**Films that contain lead: band gap, ionisation energy and electron affinity**

Calculated here with revPBE in Quantum ESPRESSO: band gap, ionisation energy and electron affinity of 6 films that contain lead, one row per crystal. Before these calculations, all crystal structures had been relaxed with PBEsol.

| crystal | crystal structure | film | band gap (eV) | ionisation energy (eV) | electron affinity (eV) |
|---|---|---|---|---|---|
| Ba2PbSe3(001) | – | 9 Å, Ba at the surface | 1.358 | 3.59 | 2.2 |
| Sr2PbSe3(001) | – | 9 Å, Sr at the surface | 1.336 | 3.99 | 2.7 |
| ZrTiPb2O6(010) | Amm2 | 16.0 Å | 2.551 | 5.31 | 2.8 |
| PbSe(001) | – | 9 Å, Pb at the surface | 0.878 | 4.39 | 3.5 |
| SnPbTeSe(11-20) | R3m | 8.7 Å | 0.801 | 4.44 | 3.6 |
| Mg2PbSe3(001) | – | 9 Å, Mg at the surface | 0.383 | 4.95 | 4.6 |

As a rule, though with exceptions, the ionisation energy is higher in crystals whose electron affinity is larger. Compared with ZrTiPb2O6(010), SnPbTeSe(11-20) has a larger electron affinity, 3.6 eV against 2.8 eV, and nevertheless a lower ionisation energy, 4.44 eV against 5.31 eV. The highest ionisation energy in the table belongs to ZrTiPb2O6(010) (5.31 eV), the lowest ionisation energy to Ba2PbSe3(001) (3.59 eV).